**Comparison of crystals that contain tantalum by calculated density of states near the Fermi level, formation energy and volume per atom**

Listed below are the density of states near the Fermi level, formation energy and volume per atom of 10 crystals that contain tantalum, as calculated with optB88-vdW in CP2K 2026.2. The mean atomic mass listed in the table is obtained from the formula alone, not from the calculations.

```
crystal      structure  DOS within 0.2 eV of the Fermi level (states/eV per atom)  mean atomic mass (u)  formation energy (eV/atom)  volume per atom (Å³)
TaMoTe2S2         P3m1                                                        0.6                  99.4                       -0.67                23.030
TaGeSnC           Pmm2                                                        0.6                  96.1                        0.58                20.404
TaMo3As4         P-6m2                                                        0.4                  96.1                       -0.20                17.061
ZrTaSi2Ge2          C2                                                        0.3                  78.9                       -0.30                16.832
YTaCu2Si4         P4mm                                                        0.3                  63.7                       -0.28                16.206
TaIr3       Cu3Au type                                                        0.4                 189.4                       -0.70                15.087
Hf2TaNbN4         Pmm2                                                        0.3                  85.9                       -1.71                11.173
TaNb2N3           Immm                                                        0.5                  68.1                       -1.23                10.821
TaN          NiAs type                                                        0.3                  97.5                       -1.25                10.808
TaMoN2           P-6m2                                                        0.5                  76.2                       -0.96                10.636
```

In most cases, the formation energy is higher where the volume per atom is larger. An exception to this tendency is provided by Hf2TaNbN4 and TaMoN2: Hf2TaNbN4 has the larger volume per atom of the two (11.173 Å³ against 10.636 Å³), yet its formation energy (-1.71 eV/atom) is lower than that of TaMoN2 (-0.96 eV/atom). A further exception is given by TaMoTe2S2 and TaMo3As4: TaMoTe2S2 has the larger volume per atom (23.030 Å³ against 17.061 Å³), yet its formation energy of -0.67 eV/atom is lower than that of TaMo3As4 (-0.20 eV/atom). A mean volume per atom of 10.860 Å³ is obtained for the 4 crystals that contain nitrogen, and one of 18.103 Å³ for the rest.